**Calculated volume per atom, shear modulus, Poisson's ratio and density for crystals that contain sulfur**

For 10 crystals that contain sulfur, I calculated the volume per atom, shear modulus, Poisson's ratio and density with PET-OMat-S+D3(BJ) in UPET 0.3.1, and the results are in the table below.

```
crystal,structure,volume per atom (Å³),shear modulus (GPa),Poisson's ratio,density (g/cm³)
Hg2SeS,Pmc2_1,27.72,14,0.3770,7.67
Zn3Cd8HgSe10S2,P1,26.58,16,0.3602,5.60
In8Te2Se3S3,Cm,29.76,12,0.2985,5.25
In3BiS6,P2_1/m,22.86,21,0.2795,5.42
Bi6Te3Se2S4,Cm,28.78,14,0.2770,7.40
SiSnSe2S2,Pm,22.25,19,0.2741,4.59
TiSn2S6,C2/m,21.29,23,0.2533,4.14
HfSnSe3S,P3m1,24.16,25,0.2367,6.49
W4TeSe6S,Cm,20.29,35,0.2356,9.33
WSeS,P-6m2,18.75,39,0.2249,8.70
```

On the whole, the shear modulus falls as the Poisson's ratio rises in this table. Hg2SeS doesn't follow this. Its Poisson's ratio is higher than that of In8Te2Se3S3 (0.3770 against 0.2985), yet its shear modulus, 14 GPa, is higher than the 12 GPa of In8Te2Se3S3. The highest Poisson's ratio belongs to Hg2SeS (0.3770), while WSeS has the lowest (0.2249).